For 17 gallium-doped crystals, the density of states near the Fermi level and substitution energy were computed at the r2SCAN level with VASP 6.6.1. The results are collected in the table.

| crystal | crystal structure | defect | DOS within 0.4 eV of the Fermi level (states/eV per atom) | substitution energy (eV) |
|---|---|---|---|---|
| Co | hcp | Ga-doped, cell of 36 atoms | 0.861 | −0.2 |
| YMgAg | P-62m | Ga-doped, cell of 27 atoms | 0.752 | −0.9 |
| AlPt3 | Cu3Au type | Ga-doped, cell of 32 atoms | 0.582 | 1.0 |
| IrO2 | Pa-3 | Ga-doped, cell of 24 atoms | 0.574 | −2.2 |
| Mo3B2 | P4/mbm | Ga-doped, cell of 30 atoms | 0.502 | 2.0 |
| AlNi | CsCl type | Ga-doped, cell of 32 atoms | 0.436 | 0.6 |
| TiPt3Si4 | Pm | Ga-doped, cell of 32 atoms | 0.428 | −0.1 |
| LaSi2 | I4_1/amd | Ga-doped, cell of 30 atoms | 0.426 | −0.3 |
| TiN | rock salt | Ga-doped, cell of 32 atoms | 0.375 | 4.3 |
| RhSn2 | I4/mcm | Ga-doped, cell of 24 atoms | 0.362 | 0.0 |
| AlCo2Si2 | P-3m1 | Ga-doped, cell of 45 atoms | 0.362 | 0.6 |
| PtTe2 | CdI2 type | Ga-doped, cell of 27 atoms | 0.345 | 0.8 |
| Li2CdPd | Heusler | Ga-doped, cell of 32 atoms | 0.296 | 0.4 |
| HfTi3Si8 | Amm2 | Ga-doped, cell of 36 atoms | 0.247 | −0.1 |
| TaNb3Al12 | P2/m | Ga-doped, cell of 32 atoms | 0.154 | 0.1 |
| CaSi2 | R-3m | Ga-doped, cell of 48 atoms | 0.142 | 0.0 |
| Si9GeC4 | Cm | Ga-doped, cell of 28 atoms | 0.095 | 0.2 |

Within this set of crystals, the substitution energy shows no evident dependence on the density of states near the Fermi level. Averaged over the 6 crystals that contain silicon, the density of states near the Fermi level is 0.283 states/eV per atom. For the other crystals the average is 0.476 states/eV per atom.

For the defect energies, neutral defects and exchange of atoms with the pure elements are assumed.